Crystals that contain copper: volume per atom and maximum atomic spin moment

For 14 crystals that contain copper, volume per atom and maximum atomic spin moment were calculated with PBE, using VASP 6.6.1. The results are tabulated below.

\begin{tabular}{lrrr}
\hline
crystal & structure & volume per atom (Å³) & max. spin moment of an atom (μB) \\
\hline
Mn5CuSe6 & R-3 & 18.69 & 4.0 \\
Sr3Fe2CuO6 & P4/mmm & 13.77 & 3.0 \\
MnFeCuO4 & Imma & 10.28 & 2.8 \\
TiMnCuP & I4\_1/amd & 13.14 & 2.6 \\
MnCoCuGe2 & Pmma & 13.53 & 2.4 \\
Co5Cu3 & Pmm2 & 11.30 & 1.7 \\
SrCu2B2O6 & I4/mcm & 12.95 & 0.6 \\
Sr2CuWO6 & I4/m & 12.85 & 0.6 \\
Ca8ZnCuO10 & R-3m & 13.22 & 0.6 \\
Zn5CuO6 & P3m1 & 12.31 & 0.3 \\
MgCd2Cu3O6 & P3m1 & 13.13 & 0.2 \\
Y2Co3Cu9As7 & P-6 & 14.92 & 0.0 \\
Cr6Be15Cu8 & Fm-3m & 9.71 & 0.0 \\
Ti8NiCu3 & P4/mmm & 15.28 & 0.0 \\
\hline
\end{tabular}

In this set, volume per atom does not follow maximum atomic spin moment in any clear way.